We calculated the formation energy and volume per atom of 8 crystals of space group P-6m2 with r2SCAN, using the unnamed plane-wave code, and collected the results in the table below. Unlike the other columns, the mean atomic mass needs no calculation. The formula gives it.

| crystal | formation energy (eV/atom) | mean atomic mass (u) | volume per atom (Å³) |
|---|---|---|---|
| HfWSi2 | −0.184 | 104.62 | 16.26 |
| ZrRu6Si3Ge3 | −0.270 | 76.91 | 14.91 |
| TiWSi2 | −0.239 | 71.97 | 14.80 |
| TiNbAlC | −0.756 | 44.94 | 14.15 |
| Ni2SnBi | −0.090 | 111.27 | 18.01 |
| ZrWSi2 | −0.212 | 82.81 | 17.33 |
| V2W3C5 | −0.215 | 71.35 | 9.97 |
| Al3Hg | 0.152 | 70.38 | 17.90 |

Crystals with a larger volume per atom tend to have a higher formation energy as well. ZrRu6Si3Ge3 and V2W3C5 are an exception. ZrRu6Si3Ge3 has a larger volume per atom than V2W3C5 (14.91 Å³ and 9.97 Å³), but a lower formation energy (−0.270 eV/atom and −0.215 eV/atom). Al3Hg has the highest formation energy in the table, at 0.152 eV/atom. TiNbAlC has the lowest formation energy, at −0.756 eV/atom.